**Project table of crystals of space group P6_3/mmc with mean nearest-neighbour distance, longitudinal speed of sound and elastic constant C33**

For this entry we calculated the mean nearest-neighbour distance, longitudinal speed of sound and elastic constant C33 of 13 crystals of space group P6_3/mmc, using SevenNet-l3i5 as implemented in SevenNet 0.13.0.

\begin{tabular}{lrrr}
\hline
crystal & mean nearest-neighbour distance (Å) & longitudinal speed of sound (km/s) & C33 (GPa) \\
\hline
ScZn4InO7 & 2.01 & 6.1 & 218 \\
Mg2GaInO5 & 2.00 & 6.5 & 216 \\
Li3Ag & 2.84 & 3.4 & 47 \\
NaCuAs & 2.64 & 3.9 & 44 \\
VMn2 & 2.36 & 6.8 & 337 \\
GaInCu2O5 & 1.98 & 5.5 & 171 \\
NiPtSi & 2.40 & 5.0 & 229 \\
Ti3InN2 & 2.24 & 6.8 & 329 \\
BaNbO3 & 2.26 & 5.8 & 204 \\
Zn2AlInO5 & 1.97 & 6.4 & 268 \\
LiNi2Si & 2.35 & 6.2 & 161 \\
CoPdSi & 2.44 & 5.7 & 291 \\
BaTiTe3 & 2.97 & 2.8 & 52 \\
\hline
\end{tabular}

The largest mean nearest-neighbour distance belongs to BaTiTe3, with 2.97 Å, and the smallest mean nearest-neighbour distance to Zn2AlInO5, with 1.97 Å. Where the mean nearest-neighbour distance is larger, the longitudinal speed of sound is usually lower. Take VMn2 (mean nearest-neighbour distance 2.36 Å, longitudinal speed of sound 6.8 km/s) and GaInCu2O5 (mean nearest-neighbour distance 1.98 Å, longitudinal speed of sound 5.5 km/s). The first has the larger mean nearest-neighbour distance, but its longitudinal speed of sound is higher, which goes against the trend.